## Computed defect formation energy, maximum shift of a host atom and outward shift of the neighbours across point defects in crystals that contain hafnium

All 13 point defects in crystals that contain hafnium in the table were run with SevenNet-0 in SevenNet 0.13.0, and the columns give defect formation energy, maximum shift of a host atom and outward shift of the neighbours.

| crystal | crystal structure | defect | defect formation energy (eV) | max. shift of a host atom (Å) | mean outward shift of neighbours (Å) |
|---|---|---|---|---|---|
| Hf4Ni4Si3Pb | P-43m | Pb-on-Ni antisite, cell of 24 atoms | 4.025 | 0.56 | 0.306 |
| HfO2 | P4_2/nmc | Hf vacancy, +2.25% biaxial strain in the (001) plane, cell of 23 atoms | 15.479 | 0.42 | 0.404 |
| KLaHf2O6 | I-42m | O vacancy (4-fold site), cell of 39 atoms | 6.589 | 0.40 | 0.098 |
| Ba3HfTi2O9 | Cm | Ba vacancy (site 1 of 3), cell of 29 atoms | 8.115 | 0.27 | 0.027 |
| HfTi3O8 | Pm | O vacancy (site 5 of 8), cell of 23 atoms | 6.402 | 0.18 | 0.044 |
| Zr3HfO8 | Pmm2 | O vacancy (site 3 of 6), cell of 23 atoms | 6.045 | 0.15 | -0.025 |
| ZrHfTi2O8 | I-4 | Hf-on-Ti antisite (site 2 of 2), cell of 24 atoms | -1.103 | 0.15 | 0.132 |
| HfWN | P31m | N vacancy (site 1 of 2), cell of 26 atoms | 2.219 | 0.13 | -0.076 |
| HfTaNbC3 | Imm2 | Ta vacancy, cell of 29 atoms | 4.372 | 0.12 | 0.088 |
| ZrHf3O8 | Amm2 | O vacancy (site 3 of 6), cell of 23 atoms | 6.739 | 0.10 | 0.001 |
| HfAl3 | I4/mmm | Al vacancy (site 2 of 3), cell of 31 atoms | 1.713 | 0.04 | -0.009 |
| HfNbC2 | P4/mmm | Nb-on-Hf antisite, cell of 32 atoms | 1.011 | 0.02 | -0.016 |
| ZrHfW4 | F-43m | Zr-on-Hf antisite, cell of 24 atoms | 0.114 | 0.01 | 0.011 |

The largest maximum shift of a host atom in the table belongs to the Pb-on-Ni antisite in Hf4Ni4Si3Pb at 0.56 Å, and the smallest to the Zr-on-Hf antisite in ZrHfW4 at 0.01 Å. Mostly, the crystals with a larger maximum shift of a host atom also show a larger outward shift of the neighbours. Compare the N vacancy in HfWN with the Zr-on-Hf antisite in ZrHfW4: the N vacancy in HfWN has the larger maximum shift of a host atom, 0.13 Å against 0.01 Å, while its outward shift of the neighbours of -0.076 Å is smaller than the 0.011 Å of the Zr-on-Hf antisite in ZrHfW4. One more exception concerns the O vacancy in Zr3HfO8 and the O vacancy in ZrHf3O8. The maximum shift of a host atom is 0.15 Å for the O vacancy in Zr3HfO8 and 0.10 Å for the O vacancy in ZrHf3O8, so the maximum shift of a host atom of the O vacancy in Zr3HfO8 is larger. Even so, the O vacancy in Zr3HfO8 ends up with an outward shift of the neighbours of -0.025 Å, which is smaller than the 0.001 Å of the O vacancy in ZrHf3O8.